Calculated distance to the site's neighbours, change in volume per atom and maximum gap near the Fermi level of chlorine-doped crystals that contain oxygen

The values below are calculated, not measured. They give the distance to the site's neighbours, change in volume per atom and maximum gap near the Fermi level of 15 chlorine-doped crystals that contain oxygen, from PBE runs in VASP.

| crystal | crystal structure | defect | mean distance to neighbours (Å) | change in volume (%) | max. gap near the Fermi level (eV) |
|---|---|---|---|---|---|
| Al2O3 | R-3c | Cl-doped, cell of 40 atoms | 2.2470 | 5.8 | 5.170 |
| LuY2ScO6 | P3m1 | Cl-doped, cell of 30 atoms | 2.8390 | 12.4 | 3.809 |
| Si2N2O | Cmc2_1 | Cl-doped, cell of 30 atoms | 2.2219 | 3.7 | 3.675 |
| ZrSO | P2_13 | Cl-doped, cell of 24 atoms | 2.9486 | 0.3 | 2.501 |
| AlGaO3 | Cm | Cl-doped, cell of 30 atoms | 2.2854 | 5.6 | 2.398 |
| Ti3VO8 | Pm | Cl-doped, cell of 24 atoms | 2.4145 | 0.5 | 2.291 |
| Al2Ga2GeO8 | C2/m | Cl-doped, cell of 26 atoms | 2.2030 | 10.7 | 2.148 |
| Na6MgO4 | P6_3mc | Cl-doped, cell of 44 atoms | 2.5933 | 5.7 | 1.708 |
| Ba2TiSnO6 | P4mm | Cl-doped, cell of 40 atoms | 2.4808 | 6.3 | 1.644 |
| Ba2ScTaO6 | Amm2 | Cl-doped, cell of 30 atoms | 2.5220 | 3.4 | 1.641 |
| MgZnO2 | P3m1 | Cl-doped, cell of 36 atoms | 2.4243 | 4.4 | 1.548 |
| MgSn2PbO6 | R3 | Cl-doped, cell of 30 atoms | 2.6886 | 5.6 | 1.486 |
| K2O | P-3 | Cl-doped, cell of 27 atoms | 3.3455 | 14.3 | 1.071 |
| ZnSnO3 | R32 | Cl-doped, cell of 40 atoms | 2.5290 | 4.8 | 0.912 |
| Cu2O | Cmme | Cl-doped, +2.4% biaxial strain in the (110) plane, cell of 24 atoms | 2.2251 | 7.0 | 0.416 |

The maximum gap near the Fermi level ranges from 0.416 eV for Cl-doped Cu2O to 5.170 eV for Cl-doped Al2O3. The maximum gap near the Fermi level does not follow the distance to the site's neighbours in any clear way here. Group the crystals that contain aluminium. There are 3 of them, with a mean maximum gap near the Fermi level of 3.239 eV. The others average 1.892 eV.